**Computed entropy at 298 K, linear thermal expansion coefficient at 300 K and lattice parameter a across crystals of space group F-43m that contain palladium**

What follows is a table of entropy at 298 K, linear thermal expansion coefficient at 300 K and lattice parameter a for 9 crystals of space group F-43m that contain palladium, computed with PET-OMAD-S in UPET 0.3.1.

```
crystal,entropy at 298 K (J/(K·mol of atoms)),linear thermal expansion at 300 K (×10⁻⁶/K),a (Å)
MgCuPdSn,40,23.3,6.3522
MgAgPdSn,42,21.6,6.5331
Li2PdSb,31,19.5,6.2954
Li2GaPd,28,19.2,6.0120
LiMgCdPd,33,19.1,6.4109
Li2InPd,31,18.9,6.3126
LiMgPdSn,32,18.3,6.4252
Li2AlPd,25,18.0,6.0345
Be5Pd,14,11.9,5.9539
```

For Be5Pd the lattice parameter a is 5.9539 Å, the smallest in the set, whereas MgAgPdSn reaches 6.5331 Å, the largest. There is a tendency for entropy at 298 K and lattice parameter a to rise together: where the entropy at 298 K is higher, the lattice parameter a is usually larger too.

Not every crystal follows the trend. For MgCuPdSn the entropy at 298 K is 40 J/(K·mol of atoms), higher than the 32 J/(K·mol of atoms) of LiMgPdSn, and still its lattice parameter a (6.3522 Å) is smaller than that of LiMgPdSn (6.4252 Å). The 4 crystals that contain magnesium have a mean lattice parameter a of 6.4303 Å, the others one of 6.1217 Å.